### Table of volume per atom and linear thermal expansion coefficient at 300 K for crystals that contain tellurium

The table lists the volume per atom and linear thermal expansion coefficient at 300 K of 9 crystals that contain tellurium. All values were calculated with PBEsol in VASP.

| crystal | volume per atom (Å³) | linear thermal expansion at 300 K (×10⁻⁶/K) |
|---|---|---|
| BeCd3Te4 (P-43m) | 30.776 | 6.6 |
| ZnCdTe2 (R3m) | 31.009 | 7.4 |
| GaCuTe2 (I-42d) | 26.802 | 8.2 |
| RhTe (NiAs type) | 19.472 | 11.2 |
| KAuTe (P6_3/mmc) | 30.721 | 26.5 |
| Sr2TeSe (P4/mmm) | 33.162 | 16.0 |
| Ca2TeSe (P4/mmm) | 28.437 | 16.5 |
| Zn3HgTe4 (P-43m) | 29.490 | 7.7 |
| RbInTe2 (I4/mcm) | 35.344 | 27.5 |

The linear thermal expansion coefficient at 300 K ranges from 6.6 ×10⁻⁶/K for BeCd3Te4 to 27.5 ×10⁻⁶/K for RbInTe2. Between the volume per atom and the linear thermal expansion coefficient at 300 K, this table shows no clear connection. The volume per atom alone does not settle the linear thermal expansion coefficient at 300 K. ZnCdTe2 and KAuTe are close in volume per atom (31.009 Å³, 30.721 Å³) yet differ clearly in linear thermal expansion coefficient at 300 K (7.4 ×10⁻⁶/K, 26.5 ×10⁻⁶/K).